For 7 point defects in crystals that contain boron, the density of states near the Fermi level, change in volume per atom and distance to the site's neighbours listed in the table are results of calculations carried out with VASP at the PBEsol level.

| crystal | crystal structure | defect | DOS within 0.4 eV of the Fermi level (states/eV per atom) | change in volume (%) | mean distance to neighbours (Å) |
|---|---|---|---|---|---|
| Ru7B3 | P6_3mc | 8.33% C | 0.9 | -0.07 | 2.1032 |
| B4AsN3 | P3m1 | 8.33% C | 0.1 | 1.99 | 1.6166 |
| YB6 | Pm-3m | 4.17% C | 0.1 | -0.66 | 1.6452 |
| HfB2 | P6/mmm | O-doped, cell of 24 atoms | 0.2 | 1.82 | 2.0077 |
| MnCoB4 | Pmm2 | Ru-doped, cell of 24 atoms | 0.3 | 2.15 | 2.1434 |
| Fe3CoB4 | Amm2 | Mn-doped, cell of 24 atoms | 0.7 | 0.58 | 2.1373 |
| FeB4 | Pnnm | 12.5% P | 0.4 | 15.26 | 1.8959 |

On the whole, the density of states near the Fermi level and the distance to the site's neighbours rise together: where the density of states near the Fermi level is higher, the distance to the site's neighbours is usually larger too. A counterexample is provided by Ru7B3 with 8.33% C, whose density of states near the Fermi level is higher than that of Ru-doped MnCoB4 (0.9 states/eV per atom against 0.3 states/eV per atom) while its distance to the site's neighbours is smaller (2.1032 Å against 2.1434 Å). Of the crystals in the table, Ru-doped MnCoB4 has the largest distance to the site's neighbours, at 2.1434 Å, while B4AsN3 with 8.33% C has the smallest, at 1.6166 Å.